## Mean nearest-neighbour distance and band gap for a set of crystals of space group Fm-3m

For 6 crystals of space group Fm-3m, the mean nearest-neighbour distance and band gap below were computed with rSCAN using VASP. The mean atomic mass follows directly from the formula.

| crystal | mean nearest-neighbour distance (Å) | band gap (eV) | mean atomic mass (u) |
|---|---|---|---|
| Ba2NaClO6 | 1.9882 | 1.428 | 42.91 |
| Ba2NaBrO6 | 2.0668 | 1.422 | 47.35 |
| Ba2NaIO6 | 2.1313 | 3.274 | 52.05 |
| BaSrTa2O6 | 2.1999 | 0.000 | 68.28 |
| NaTlCl3 | 2.8901 | 1.092 | 66.74 |
| CsTlCl3 | 2.9096 | 1.235 | 88.73 |

- Where the mean atomic mass is higher, the band gap tends to be smaller.
- The trend fails for Ba2NaIO6 against Ba2NaClO6. With the higher mean atomic mass (52.05 u against 42.91 u), Ba2NaIO6 has the larger band gap (3.274 eV against 1.428 eV).
- The band gap is largest for Ba2NaIO6, at 3.274 eV, and smallest for BaSrTa2O6, at 0.000 eV.
- In the series Ba2NaClO6 1.428 eV, Ba2NaBrO6 1.422 eV, Ba2NaIO6 3.274 eV, one element moves down its group, but the band gap does not change in one direction.